Selenium-doped crystals that contain sulfur compared by substitution energy, change in volume per atom and gap between filled and empty levels

For 6 selenium-doped crystals that contain sulfur, the substitution energy, change in volume per atom and gap between filled and empty levels were calculated with GPAW at the PBE+D3(BJ) level and are given in the table.

| crystal | crystal structure | defect | substitution energy (eV) | change in volume (%) | gap between filled and empty levels (eV) |
|---|---|---|---|---|---|
| Bi4Te3S3 | R3m | Se-doped, cell of 30 atoms | 0.22 | 0.622 | 0.300 |
| BiSI | Pnma | Se-doped, cell of 24 atoms | 0.23 | 0.963 | 1.627 |
| MoSnS4 | P-6m2 | Se-doped, cell of 24 atoms | 0.28 | 0.828 | 0.078 |
| WMoTeS3 | P3m1 | Se-doped, cell of 36 atoms | 0.40 | 0.571 | 0.000 |
| ZrHfS4 | P-3m1 | Se-doped, cell of 24 atoms | 0.56 | 0.867 | 0.655 |
| Ga2CS | R3m | Se-doped, cell of 28 atoms | 0.59 | 1.094 | 0.909 |

There is a tendency for the gap between filled and empty levels to be larger in crystals whose change in volume per atom is larger. One exception is Se-doped MoSnS4. Its change in volume per atom is larger than that of Se-doped Bi4Te3S3 (0.828 % against 0.622 %), but its gap between filled and empty levels, 0.078 eV, is smaller than that of Se-doped Bi4Te3S3, 0.300 eV. The change in volume per atom is largest for Se-doped Ga2CS (1.094 %) and smallest for Se-doped WMoTeS3 (0.571 %).

The defect energies refer to neutral defects, with atoms exchanged with the pure elements.